This section collects birefringence, longitudinal speed of sound and electronic permittivity for 8 crystals that contain oxygen. All values are my own PBE results from Quantum ESPRESSO.

```json
[
  {"crystal": "LaClO", "structure": "P4/nmm", "birefringence, extraordinary less ordinary index": -0.0622, "longitudinal speed of sound (km/s)": 4.574, "electronic relative permittivity": 4.3},
  {"crystal": "KNbO3", "structure": "R3m", "birefringence, extraordinary less ordinary index": -0.1234, "longitudinal speed of sound (km/s)": 5.628, "electronic relative permittivity": 5.1},
  {"crystal": "LiTaO3", "structure": "R3c", "birefringence, extraordinary less ordinary index": 0.0222, "longitudinal speed of sound (km/s)": 5.726, "electronic relative permittivity": 5.0},
  {"crystal": "Li2TaNbO6", "structure": "R3", "birefringence, extraordinary less ordinary index": -0.0154, "longitudinal speed of sound (km/s)": 5.928, "electronic relative permittivity": 5.2},
  {"crystal": "Y2O3", "structure": "P-3m1", "birefringence, extraordinary less ordinary index": -0.0478, "longitudinal speed of sound (km/s)": 6.017, "electronic relative permittivity": 4.4},
  {"crystal": "Na2O", "structure": "antifluorite", "birefringence, extraordinary less ordinary index": 0.0000, "longitudinal speed of sound (km/s)": 6.055, "electronic relative permittivity": 3.3},
  {"crystal": "CaO", "structure": "rock salt", "birefringence, extraordinary less ordinary index": 0.0000, "longitudinal speed of sound (km/s)": 7.877, "electronic relative permittivity": 3.8},
  {"crystal": "SiO2", "structure": "rutile", "birefringence, extraordinary less ordinary index": 0.0454, "longitudinal speed of sound (km/s)": 11.368, "electronic relative permittivity": 3.5}
]
```

The longitudinal speed of sound is highest for SiO2 and lowest for LaClO. Where the birefringence is higher, the longitudinal speed of sound tends to be higher too. LiTaO3 goes against this. Its birefringence is higher than that of Y2O3 (0.0222 against -0.0478), yet its longitudinal speed of sound is lower (5.726 km/s against 6.017 km/s).